# Selenium vacancies and their maximum shift of a host atom and gap between filled and empty levels

We look at the maximum shift of a host atom and gap between filled and empty levels of 17 selenium vacancies. The numbers are calculated, not measured. The method is PBEsol, and the program is GPAW 26.7.0.

| crystal | crystal structure | defect | max. shift of a host atom (Å) | gap between filled and empty levels (eV) |
|---|---|---|---|---|
| ZnSe | wurtzite | Se vacancy, cell of 35 atoms | 0.736 | 1.50 |
| ZnCdSe2 | P-4m2 | Se vacancy, cell of 31 atoms | 0.733 | 1.30 |
| GaSe | – | Se vacancy (site 2 of 3), sheet, cell of 35 atoms | 0.453 | 1.29 |
| Cd2SeS | P3m1 | Se vacancy, cell of 35 atoms | 0.721 | 1.27 |
| Ga2Se3 | Cc | Se vacancy (site 1 of 3), cell of 29 atoms | 0.718 | 1.20 |
| Cd3Te2Se | I-4m2 | Se vacancy, cell of 29 atoms | 0.773 | 0.96 |
| Zn2Cd4Se5S | P3m1 | Se vacancy (site 3 of 5), cell of 35 atoms | 0.596 | 0.91 |
| Cd3Se2S | P3m1 | Se vacancy (site 1 of 4), cell of 35 atoms | 0.784 | 0.91 |
| Ge2SeS | – | Se vacancy, sheet, cell of 31 atoms | 0.613 | 0.81 |
| Na2Li2TeSe | R3m | Se vacancy, cell of 23 atoms | 0.436 | 0.59 |
| BaGa4Se7 | Pc | Se vacancy (site 4 of 7), cell of 23 atoms | 0.653 | 0.56 |
| GaCuSe2 | I-42d | Se vacancy, cell of 31 atoms | 0.640 | 0.41 |
| Pb2SeS | R-3m | Se vacancy, cell of 27 atoms | 0.094 | 0.36 |
| Ga5CuSe8 | P-42m | Se vacancy (next to 3 Ga), cell of 27 atoms | 0.698 | 0.04 |
| Se | P3_121 | Se vacancy, cell of 26 atoms | 0.181 | 0.00 |
| HfSe2 | – | Se vacancy, sheet, cell of 35 atoms | 0.387 | 0.00 |
| ZrHfSe4 | I-4m2 | Se vacancy (next to 1 Hf and 2 Zr), cell of 29 atoms | 0.400 | 0.00 |

The gap between filled and empty levels and the maximum shift of a host atom tend to go together. A larger gap between filled and empty levels mostly comes with a larger maximum shift of a host atom. Compare the Se vacancy in GaSe with the Se vacancy in Ga5CuSe8. The gap between filled and empty levels of the Se vacancy in GaSe is larger, 1.29 eV against 0.04 eV. But the maximum shift of a host atom of the Se vacancy in GaSe is smaller, 0.453 Å against 0.698 Å. We see the same break with the Se vacancy in Cd2SeS and the Se vacancy in Cd3Se2S. For the Se vacancy in Cd2SeS, the gap between filled and empty levels is 1.27 eV. For the Se vacancy in Cd3Se2S, it is 0.91 eV. So the Se vacancy in Cd2SeS has the larger gap between filled and empty levels of the two. Still, its maximum shift of a host atom is smaller: 0.721 Å for the Se vacancy in Cd2SeS and 0.784 Å for the Se vacancy in Cd3Se2S. Consider the 5 crystals that contain cadmium. Their maximum shift of a host atom averages 0.721 Å. For all other crystals, the average is 0.501 Å. The range of the maximum shift of a host atom runs from 0.094 Å for the Se vacancy in Pb2SeS to 0.784 Å for the Se vacancy in Cd3Se2S. The Se vacancy in ZnCdSe2 and the Se vacancy in GaSe are a useful pair. They share nearly the same gap between filled and empty levels (1.30 eV and 1.29 eV). Yet their maximum shift of a host atom is clearly different (0.733 Å and 0.453 Å).